This table lists the surface energy and mean nearest-neighbour distance of 16 films with (11-20) faces, calculated with PET-OMat-S in UPET 0.3.1.

| crystal | crystal structure | film | surface energy (J/m²) | mean nearest-neighbour distance (Å) |
|---|---|---|---|---|
| CrPtTe2(11-20) | P-3m1 | 8.4 Å | 0.34 | 2.700 |
| Ga4SbAsP2(11-20) | R3m | 6.1 Å | 0.55 | 2.422 |
| W2SiGe(11-20) | P-6m2 | 9.4 Å | 1.94 | 2.525 |
| SrAlCdSi2(11-20) | P3m1 | 4.3 Å | 0.63 | 2.637 |
| Co2NiSiGe(11-20) | P-6m2 | 5.7 Å | 1.67 | 2.340 |
| Zn2Cu5(11-20) | R-3m | 5.3 Å | 1.38 | 2.478 |
| Si2GeC(11-20) | P3m1 | 10.3 Å | 0.18 | 2.025 |
| Ga3Sb2P(11-20) | P3m1 | 6.3 Å | 0.45 | 2.526 |
| Ga3Sb2As(11-20) | P3m1 | 8.5 Å | 0.43 | 2.576 |
| HfTaSi2(11-20) | R-3m | 7.3 Å | 1.75 | 2.541 |
| SiGe2Pb(11-20) | P3m1 | 8.3 Å | 0.51 | 2.510 |
| GaInSb2(11-20) | P3m1 | 6.8 Å | 0.34 | 2.728 |
| BeGeAsP(11-20) | R3m | 3.8 Å | 0.60 | 2.205 |
| LaRu3SiSb(11-20) | P-6m2 | 8.6 Å | 1.41 | 2.604 |
| Ti(11-20) | P6/mmm | 9.0 Å | 1.81 | 2.668 |
| VGaGe2(11-20) | P3m1 | 4.1 Å | 0.54 | 2.494 |

These data do not suggest a clear dependence of the surface energy on the mean nearest-neighbour distance. Ga3Sb2P(11-20) and HfTaSi2(11-20) have nearly the same mean nearest-neighbour distance (2.526 Å and 2.541 Å) but clearly different values of the surface energy (0.45 J/m² and 1.75 J/m²).